Runs with PBEsol in GPAW 26.7.0 give the change in volume per atom, distance to the site's neighbours and density of states near the Fermi level of 8 point defects in crystals that contain copper shown below.

```json
[
  {"crystal": "CoCu2", "crystal structure": "fluorite", "defect": "12.5% Ru", "change in volume (%)": 1.626, "mean distance to neighbours (Å)": 2.442, "DOS within 0.4 eV of the Fermi level (states/eV per atom)": 1.3},
  {"crystal": "Co3Cu", "crystal structure": "P-6m2", "defect": "16.7% Ni", "change in volume (%)": 0.092, "mean distance to neighbours (Å)": 2.452, "DOS within 0.4 eV of the Fermi level (states/eV per atom)": 1.0},
  {"crystal": "Cu5Pt", "crystal structure": "P-3m1", "defect": "20% Fe", "change in volume (%)": -1.990, "mean distance to neighbours (Å)": 2.538, "DOS within 0.4 eV of the Fermi level (states/eV per atom)": 0.8},
  {"crystal": "VCuSeS", "crystal structure": "Pmm2", "defect": "12.5% Cd", "change in volume (%)": 1.130, "mean distance to neighbours (Å)": 2.558, "DOS within 0.4 eV of the Fermi level (states/eV per atom)": 0.4},
  {"crystal": "Cu5W", "crystal structure": "P6_322", "defect": "25% Nb", "change in volume (%)": 0.667, "mean distance to neighbours (Å)": 2.613, "DOS within 0.4 eV of the Fermi level (states/eV per atom)": 0.6},
  {"crystal": "CuAuSn2", "crystal structure": "P3m1", "defect": "16.7% In", "change in volume (%)": -0.745, "mean distance to neighbours (Å)": 2.717, "DOS within 0.4 eV of the Fermi level (states/eV per atom)": 0.3},
  {"crystal": "Cu5AuSn2", "crystal structure": "Amm2", "defect": "25% As", "change in volume (%)": -1.761, "mean distance to neighbours (Å)": 2.751, "DOS within 0.4 eV of the Fermi level (states/eV per atom)": 0.3},
  {"crystal": "CuSn", "crystal structure": "NiAs type", "defect": "25% Au", "change in volume (%)": 5.484, "mean distance to neighbours (Å)": 2.776, "DOS within 0.4 eV of the Fermi level (states/eV per atom)": 0.3}
]
```

Crystals with a higher density of states near the Fermi level tend to have a smaller distance to the site's neighbours. Exceptions exist, among them Cu5W with 25% Nb and VCuSeS with 12.5% Cd. The density of states near the Fermi level of Cu5W with 25% Nb is higher (0.6 states/eV per atom versus 0.4 states/eV per atom), while its distance to the site's neighbours is larger (2.613 Å versus 2.558 Å). Of all entries, CuSn with 25% Au has the largest distance to the site's neighbours, 2.776 Å, and CoCu2 with 12.5% Ru the smallest, 2.442 Å. Crystals that contain tin (3 in the table) average 2.748 Å in distance to the site's neighbours, against 2.521 Å for the others.